Screening of nitrogen-doped crystals that contain oxygen: distance to the site's neighbours and maximum gap near the Fermi level

For each of 10 nitrogen-doped crystals that contain oxygen, the distance to the site's neighbours and maximum gap near the Fermi level given in the table were obtained from PBE calculations carried out with Quantum ESPRESSO 7.5.

```
crystal	crystal structure	defect	mean distance to neighbours (Å)	max. gap near the Fermi level (eV)
ZnO	wurtzite	N-doped, cell of 36 atoms	1.956	0.572
SiPbO3	cubic perovskite	N-doped, cell of 40 atoms	1.877	1.101
SrTiO3	cubic perovskite	N-doped, cell of 40 atoms	1.975	1.242
PbTiO3	P4mm	N-doped, cell of 30 atoms	2.031	1.314
Nb2O5	C2/c	N-doped, cell of 28 atoms	1.909	1.367
ZrTiO4	Pmc2_1	N-doped, cell of 24 atoms	2.042	1.494
SrGePbO4	P2_12_12_1	N-doped, cell of 28 atoms	1.862	2.155
LaYTa2O8	P2	N-doped, cell of 24 atoms	1.963	2.390
ZrHfO4	P-4m2	N-doped, cell of 24 atoms	2.097	2.761
SiO2	P4_2/mnm	N-doped, −3.6% biaxial strain in the (001) plane, cell of 24 atoms	1.790	4.538
```

The maximum gap near the Fermi level ranges from 0.572 eV for N-doped ZnO to 4.538 eV for N-doped SiO2. Taken across the table, maximum gap near the Fermi level and distance to the site's neighbours vary without any evident pattern between them.